This table contains 10 point defects in crystals that contain oxygen. Their maximum atomic spin moment and gap between filled and empty levels were computed with vdW-DF-cx in SIESTA. Prior to these calculations, the structures were relaxed with HSE06.

| crystal | crystal structure | defect | max. spin moment of an atom (μB) | gap between filled and empty levels (eV) |
|---|---|---|---|---|
| HfO2 | P4_2/nmc | 25% V | 0.9 | 0.0 |
| LuVO4 | I4_1/amd | 12.5% P | 0.7 | 0.3 |
| TiO2 | I4_1/amd | Y-doped, cell of 54 atoms | 0.2 | 0.1 |
| CaV2O5 | Pmmn | N-doped, cell of 32 atoms | 0.9 | 0.1 |
| Si3Bi2O9 | P6_3/m | Ti-doped, cell of 28 atoms | 0.9 | 0.5 |
| Ti3Pb2O8 | C2/m | Ga-doped, cell of 26 atoms | 0.5 | 0.1 |
| ZrO2 | P4_2/nmc | Au-doped, cell of 48 atoms | 0.3 | 0.4 |
| GeO2 | P4_12_12 | P-doped, cell of 24 atoms | 0.8 | 1.1 |
| YGaO3 | Pnma | P-doped, cell of 40 atoms | 0.5 | 0.7 |
| Li2O | Pnma | As-doped, cell of 48 atoms | 0.5 | 0.4 |

The gap between filled and empty levels shows no clear dependence on the maximum atomic spin moment among these crystals.